We worked through 8 films with (11-20) faces in Quantum ESPRESSO 7.5, computing the work function, density of states near the Fermi level and mean nearest-neighbour distance of each with PBEsol, and the results went into the table below.

```
crystal,crystal structure,film,work function (eV),DOS within 0.2 eV of the Fermi level (states/eV per atom),mean nearest-neighbour distance (Å)
CdSiAs2(11-20),R3m,6.1 Å,5.10,0.6,2.4108
NbN(11-20),NiAs type,5.9 Å,3.93,0.7,2.0649
TiMoN2(11-20),P-6m2,7.2 Å,4.09,0.8,2.0246
ScB2(11-20),–,"11 Å, Sc at the surface",3.74,0.4,1.9785
NbVN2(11-20),P3m1,4.6 Å,3.66,0.5,1.8812
TaMoCN(11-20),P-6m2,5.8 Å,3.94,0.5,2.0452
PtRu(11-20),WC type,9.6 Å,5.01,1.5,2.5899
ZrWN2(11-20),P-6m2,3.6 Å,3.12,0.5,2.0367
```

The largest work function in the table belonged to CdSiAs2(11-20) (5.10 eV), and the smallest work function belonged to ZrWN2(11-20) (3.12 eV). As a tendency rather than a strict rule, the crystals with the larger mean nearest-neighbour distances also had the larger work functions. An exception we marked was NbN(11-20). Its mean nearest-neighbour distance of 2.0649 Å was larger than the 2.0246 Å of TiMoN2(11-20), but its work function of 3.93 eV came out smaller than the 4.09 eV of TiMoN2(11-20). NbN(11-20) had a mean nearest-neighbour distance of 2.0649 Å and ZrWN2(11-20) one of 2.0367 Å, nearly equal, yet the work function of NbN(11-20) was 3.93 eV and that of ZrWN2(11-20) was 3.12 eV. When we split the table, the 5 crystals that contain nitrogen averaged a work function of 3.75 eV and the rest one of 4.62 eV.